Survey of mean nearest-neighbour distance and density of states near the Fermi level in crystals of three elements

The table below lists the mean nearest-neighbour distance and density of states near the Fermi level of 11 crystals of three elements, all calculated with r2SCAN+SOC in the unnamed plane-wave code.

| crystal | mean nearest-neighbour distance (Å) | DOS within 0.2 eV of the Fermi level (states/eV per atom) |
|---|---|---|
| TaMoC2 (R3m) | 2.0366 | 0.60 |
| Ti4CN2 (I4/mmm) | 2.0779 | 0.59 |
| ZrW2N3 (I4/mmm) | 2.1408 | 0.48 |
| SrTaO3 (cubic perovskite) | 2.1828 | 0.23 |
| TiTaC2 (Pmmn) | 2.1848 | 0.28 |
| ZrHfN (Cmmm) | 2.2422 | 0.41 |
| GaMo2C (P6_3/mmc) | 2.2728 | 0.54 |
| Zr3TaC4 (Cmmm) | 2.2945 | 0.19 |
| Al6CuPt2 (I4/mmm) | 2.5224 | 0.35 |
| VW2Si6 (Fmmm) | 2.5728 | 0.30 |
| TlCuTe2 (I-42d) | 2.6574 | 0.09 |

TaMoC2 stands out with the highest density of states near the Fermi level in the table (0.60 states/eV per atom), and TlCuTe2 has the lowest density of states near the Fermi level (0.09 states/eV per atom). As a rule, though not without exceptions, a crystal with a larger mean nearest-neighbour distance in this table has a lower density of states near the Fermi level. An exception to this trend shows up with GaMo2C and SrTaO3. Although GaMo2C has the larger mean nearest-neighbour distance of the two (2.2728 Å against 2.1828 Å), its density of states near the Fermi level is higher, at 0.54 states/eV per atom against 0.23 states/eV per atom. GaMo2C and Zr3TaC4 have nearly the same mean nearest-neighbour distance (2.2728 Å and 2.2945 Å), but their values of density of states near the Fermi level differ clearly: 0.54 states/eV per atom against 0.19 states/eV per atom.